Table of effective hole mass, effective electron mass and volume per atom for crystals that contain gallium

The table covers 12 crystals that contain gallium. Each row gives the effective hole mass, effective electron mass and volume per atom as calculated with PBEsol in GPAW.

```
crystal     structure  hole mass (mₑ)  electron mass (mₑ)  volume per atom (Å³)
Al5GaN6          P31m            0.63               0.287                  10.7
AlGaInAs3          Cm            0.10               0.040                  24.5
CsGaS2           C2/c            1.95               0.316                  30.3
AlGa2As3           Cm            0.12               0.050                  23.0
AlGa5As6           Cm            0.09               0.035                  23.0
GaTlSeS          Fmmm            0.50               0.320                  24.2
NaLi3Ga4S8        P-4            0.60               0.327                  21.0
GaAlAs2           R3m            0.18               0.060                  23.0
Ga2SiSe         I-42d            0.17               0.066                  23.3
Ga2AgAuS4         I-4            0.17               0.069                  21.2
RbGaH4          I-4m2            0.93               0.376                  16.1
Al2GaSbAs2       Imm2            0.17               0.348                  24.8
```

There is no clear trend between the effective hole mass and the volume per atom here. Al5GaN6 sits at the low end with a volume per atom of 10.7 Å³, and CsGaS2 at the high end with 30.3 Å³. Calculations of this kind do not show whether all of these crystals can be made, and some of them exist only on paper.